Calculated outward shift of the neighbours and maximum shift of a host atom of point defects in crystals that contain titanium

Listed below are outward shift of the neighbours and maximum shift of a host atom of 8 point defects in crystals that contain titanium. Every value was calculated with SevenNet-l3i5 using SevenNet 0.13.0.

```
crystal,crystal structure,defect,mean outward shift of neighbours (Å),max. shift of a host atom (Å)
Ba3Ti2TaO9,P4/mmm,"Ta-on-Ti antisite, cell of 30 atoms",-0.02,0.1
TiAlIrRu,Cmm2,"Ir-on-Ru antisite, +3.6% biaxial strain in the (110) plane, cell of 32 atoms",0.02,0.0
TiNbPb2O6,P4/mmm,"O vacancy (next to 2 Nb), cell of 29 atoms",-0.18,0.4
TiSi2O6,C222,"O vacancy (next to 2 Si), cell of 35 atoms",-0.32,0.4
Hf3TiN4,Pm-3m,"N vacancy (next to 4 Hf and 2 Ti), cell of 31 atoms",-0.02,0.1
ZrHf2TiO8,P-42m,"Ti-on-Hf antisite, cell of 24 atoms",-0.01,0.1
ScTiCo4,F-43m,"Co vacancy, cell of 23 atoms",-0.03,0.1
Ti2N,P4_2/mnm,"N vacancy, cell of 23 atoms",0.05,0.1
```

Crystals with a larger maximum shift of a host atom mostly have a smaller outward shift of the neighbours, though not without exceptions. Against the trend, the outward shift of the neighbours of the N vacancy in Ti2N (0.05 Å) is larger than that of the Ir-on-Ru antisite in TiAlIrRu (0.02 Å), even though the maximum shift of a host atom of the N vacancy in Ti2N is larger, 0.1 Å against 0.0 Å.